### Table of indium-doped crystals: distance to the site's neighbours and substitution energy

The table lists the distance to the site's neighbours and substitution energy of 9 indium-doped crystals. All values were calculated with PBE in VASP.

```
crystal   crystal structure                      defect  mean distance to neighbours (Å)  substitution energy (eV)
CdSnP2                  R3m  In-doped, cell of 28 atoms                           2.6285                      -0.2
Sn2TeS3                Ima2  In-doped, cell of 24 atoms                           2.7667                      -0.1
AlGa3Sb4                 Pm  In-doped, cell of 32 atoms                           2.8299                       0.2
ZnHgSe2                P3m1  In-doped, cell of 32 atoms                           2.6952                       0.6
Si7Ge2C3                 Cm  In-doped, cell of 36 atoms                           2.5144                       1.3
Ba2SnO4                Pbam  In-doped, cell of 28 atoms                           2.2967                       1.9
MgFeB4               P6/mmm  In-doped, cell of 24 atoms                           2.5716                       2.6
ZnGeO3                  R-3  In-doped, cell of 40 atoms                           2.1593                       2.6
LiSi2N3              Cmc2_1  In-doped, cell of 36 atoms                           2.0813                       5.8
```

The distance to the site's neighbours ranges from 2.0813 Å for In-doped LiSi2N3 to 2.8299 Å for In-doped AlGa3Sb4. The distance to the site's neighbours and the substitution energy tend to move in opposite directions. A larger distance to the site's neighbours is mostly found with a lower substitution energy. In-doped AlGa3Sb4 is an exception. Its distance to the site's neighbours is larger than that of In-doped CdSnP2 (2.8299 Å against 2.6285 Å). Yet its substitution energy, 0.2 eV, is higher than that of In-doped CdSnP2, -0.2 eV.